Table of volume per atom, formation energy and density for a set of crystals that contain bromine

Calculations with MACE-MPA-0+D3(BJ) in MACE have now been completed for 11 crystals that contain bromine, and the table presents the resulting volume per atom, formation energy and density.

```
crystal               volume per atom (Å³)  formation energy (eV/atom)  density (g/cm³)
LiAsBr4 (C2/m)                      26.633                      −1.083             4.17
ZrHfBr8 (P2)                        31.996                      −1.724             4.72
InAgI2Br2 (P2/m)                    31.473                      −0.808             5.60
NbBr2O (C2)                         22.765                      −1.785             4.90
CdHg3I2Br6 (Pmm2)                   35.282                      −0.768             5.68
Cs2Sn2Br3Cl3 (P-4m2)                36.621                      −1.593             3.85
Y2Bi3SbBr2O8 (I4mm)                 16.909                      −2.272             7.45
Zn2BrN (Pnma)                       18.066                      −0.492             5.16
K2PtBr4 (P4/mmm)                    34.272                      −1.352             4.10
Cs2BaPbBr6 (P4/mmm)                 45.538                      −1.894             3.97
HfTiAs2Br2 (Pm)                     24.685                      −0.896             6.01
```

Of the crystals in the table, Y2Bi3SbBr2O8 has the highest density, at 7.45 g/cm³, and Cs2Sn2Br3Cl3 the lowest, at 3.85 g/cm³. Where the density is higher, the volume per atom is usually smaller.

One departure from the trend concerns CdHg3I2Br6 and LiAsBr4. With a density of 5.68 g/cm³, CdHg3I2Br6 lies above LiAsBr4 at 4.17 g/cm³, but its volume per atom, 35.282 Å³, is larger than that of LiAsBr4, 26.633 Å³. The atoms of CdHg3I2Br6 occupy more volume than those of LiAsBr4. They are, however, heavier on average (120.62 u against 66.91 u), and this accounts for the greater density of CdHg3I2Br6. A further exception is found for InAgI2Br2 and NbBr2O. The density of InAgI2Br2 is higher (5.60 g/cm³ against 4.90 g/cm³), yet its volume per atom is larger than that of NbBr2O (31.473 Å³ against 22.765 Å³). Its larger volume per atom notwithstanding, InAgI2Br2 is denser than NbBr2O. The explanation lies in the mean atomic mass, which is 106.05 u for InAgI2Br2 and 67.18 u for NbBr2O. These calculations leave open whether all of the crystals can actually be made, and some of them have so far existed only on paper.